Electron affinity, mean nearest-neighbour distance and minimum direct gap computed for sheets that contain chlorine

Below are electron affinity, mean nearest-neighbour distance and minimum direct gap of 7 sheets that contain chlorine. All values were calculated with rev-vdW-DF2 using Quantum ESPRESSO.

| crystal | form | electron affinity (eV) | mean nearest-neighbour distance (Å) | minimum direct gap (eV) |
|---|---|---|---|---|
| MgCl2 | 2 layers | 2.60 | 2.5137 | 5.793 |
| CaCl2 | 3 layers | 2.76 | 2.7441 | 5.644 |
| CdCl2 | single layer | 4.34 | 2.6597 | 3.794 |
| CdSiCl6 | single layer | 3.99 | 2.2932 | 3.755 |
| PbCl2 | single layer | 4.50 | 2.9259 | 3.599 |
| AgPb4ClO4 | 2 layers | 3.21 | 2.3026 | 2.615 |
| ZnGeCl6 | 2 layers | 5.52 | 2.3453 | 2.315 |

The minimum direct gap is largest for MgCl2 at 5.793 eV and smallest for ZnGeCl6 at 2.315 eV. The minimum direct gap and the electron affinity tend to move in opposite directions across the table. The trend breaks for CdCl2 and AgPb4ClO4. Although the minimum direct gap of CdCl2 is larger, at 3.794 eV against 2.615 eV, its electron affinity of 4.34 eV is larger than the 3.21 eV of AgPb4ClO4.